### Sheets that contain bromine compared by electron affinity, ionisation energy and band gap

This table gives the electron affinity, ionisation energy and band gap of 7 sheets that contain bromine. The figures were calculated, using PBE0@PBE within GPAW 26.7.0. The crystal structures had been relaxed beforehand with a different method, PBE+D3(BJ).

\begin{tabular}{lrrrr}
\hline
crystal & form & electron affinity (eV) & ionisation energy (eV) & band gap (eV) \\
\hline
Sn2BrN & 2 layers & 4.51 & 5.817 & 1.31 \\
BiSbBr6 & 2 layers & 3.69 & 7.602 & 3.92 \\
AuBr & 5 layers & 3.06 & 6.238 & 3.17 \\
LiBiBr2Cl2 & 2 layers & 3.38 & 7.761 & 4.38 \\
Mg2SnBr6 & 2 layers & 2.86 & 7.093 & 4.23 \\
GaSBr & 2 layers & 4.36 & 7.351 & 2.99 \\
AgSbBr4 & 3 layers & 4.07 & 7.450 & 3.38 \\
\hline
\end{tabular}

The ionisation energy and the band gap tend to rise together: a higher ionisation energy mostly goes with a larger band gap. The trend does not hold for AgSbBr4 and Mg2SnBr6. Although the ionisation energy of AgSbBr4 is higher (7.450 eV against 7.093 eV), its band gap of 3.38 eV is smaller than the 4.23 eV of Mg2SnBr6. The largest band gap in the table belongs to LiBiBr2Cl2, at 4.38 eV, and the smallest to Sn2BrN, at 1.31 eV.